Using VASP 6.6.1 at the PBE+D3(BJ) level, we have calculated the elastic constant C11, Young's modulus, mean nearest-neighbour distance and elastic constant C13 of 20 crystals of space group P3m1. The results are collected in the table below.

\begin{tabular}{lrrrr}
\hline
crystal & C11 (GPa) & Young's modulus (GPa) & mean nearest-neighbour distance (Å) & C13 (GPa) \\
\hline
BeCdSeS & 83.60 & 66.25 & 2.28 & 41.64 \\
Be2SbI & 97.37 & 51.27 & 2.41 & -0.11 \\
W2Mo2SeS7 & 236.63 & 113.52 & 2.41 & 11.22 \\
W2SeS3 & 240.26 & 116.58 & 2.43 & 11.47 \\
PtSeS & 210.44 & 115.29 & 2.45 & 39.17 \\
Re2Se3S & 120.17 & 80.29 & 2.48 & 33.92 \\
Nb2SeS3 & 171.14 & 49.86 & 2.49 & 13.29 \\
ReMoTe2S2 & 156.99 & 98.31 & 2.51 & 25.99 \\
Ga4Te3S & 76.99 & 44.04 & 2.52 & 11.67 \\
Ge2Se3S & 117.66 & 52.15 & 2.53 & 17.60 \\
Pt2TeSe2S & 187.17 & 108.69 & 2.53 & 45.16 \\
Hf3SeS5 & 142.51 & 68.74 & 2.55 & 8.58 \\
NbSnSe2S2 & 129.89 & 62.13 & 2.58 & 12.07 \\
TiTeSe & 96.64 & 65.63 & 2.61 & 17.28 \\
Zr2Se3S & 119.61 & 65.38 & 2.64 & 9.72 \\
GaIn3TeSe3 & 60.57 & 36.20 & 2.65 & 12.31 \\
HfSn3Se6S2 & 113.48 & 53.87 & 2.67 & 13.80 \\
ZrPI & 94.20 & 58.03 & 2.69 & 7.92 \\
Ti2Te3Se & 70.44 & 34.59 & 2.70 & 23.21 \\
LaScTe3 & 37.14 & 13.40 & 2.89 & 20.09 \\
\hline
\end{tabular}

In broad terms, the Young's modulus tends to be higher where the elastic constant C11 is higher. Comparing Nb2SeS3 with BeCdSeS illustrates a departure from the trend. With an elastic constant C11 of 171.14 GPa against 83.60 GPa, Nb2SeS3 might be expected to follow the pattern, yet its Young's modulus of 49.86 GPa is lower than the 66.25 GPa found for BeCdSeS. The 14 crystals that contain sulfur have a mean Young's modulus of 78.22 GPa, compared with 43.19 GPa for the remainder. Across the table, the Young's modulus spans from 13.40 GPa in LaScTe3 up to 116.58 GPa in W2SeS3.